Crystals of three elements: static permittivity, mean nearest-neighbour distance, minimum optical phonon frequency and minimum direct gap

For 11 crystals of three elements, the static permittivity, mean nearest-neighbour distance, minimum optical phonon frequency and minimum direct gap given here were computed at the LDA level using the unnamed plane-wave code.

| crystal | structure | static relative permittivity | mean nearest-neighbour distance (Å) | min. optical phonon at Γ (cm⁻¹) | minimum direct gap (eV) |
|---|---|---|---|---|---|
| Al2GaP3 | P3m1 | 11 | 2.3450 | 81.27 | 2.035 |
| WTeO6 | R-3 | 33 | 1.8902 | 180.53 | 2.582 |
| GaAgO2 | P6_3/mmc | 11 | 1.9938 | 38.60 | 2.060 |
| GaCuO2 | R-3m | 10 | 1.8551 | 135.23 | 1.913 |
| MgBe2As2 | P-3m1 | 18 | 2.3564 | 98.68 | 2.490 |
| Al2InP3 | P3m1 | 11 | 2.3728 | 64.18 | 1.892 |
| Mg3ZnO4 | Pm-3m | 12 | 2.0875 | 187.20 | 3.719 |
| Na3ClO | Pm-3m | 15 | 2.3710 | 80.53 | 2.192 |
| ScInO3 | P6_3/mmc | 16 | 2.0589 | 70.49 | 2.500 |
| AlCuS2 | P6_3/mmc | 10 | 2.1684 | 22.98 | 1.443 |
| ZrHfO4 | P4/mmm | 36 | 2.1684 | -204.71 | 3.331 |

Splitting the table by whether the crystals contain gallium gives mean static permittivities of 11 for those 3 and 19 for the rest. In general, the static permittivity rises with the minimum direct gap, though not in every case. The trend does not hold for Mg3ZnO4 and MgBe2As2. Although the minimum direct gap of Mg3ZnO4 is larger (3.719 eV compared with 2.490 eV), its static permittivity of 12 is lower than the 18 of MgBe2As2. Any negative frequency listed in the table above represents an imaginary mode. Its presence means that the structure, as given, is not stable.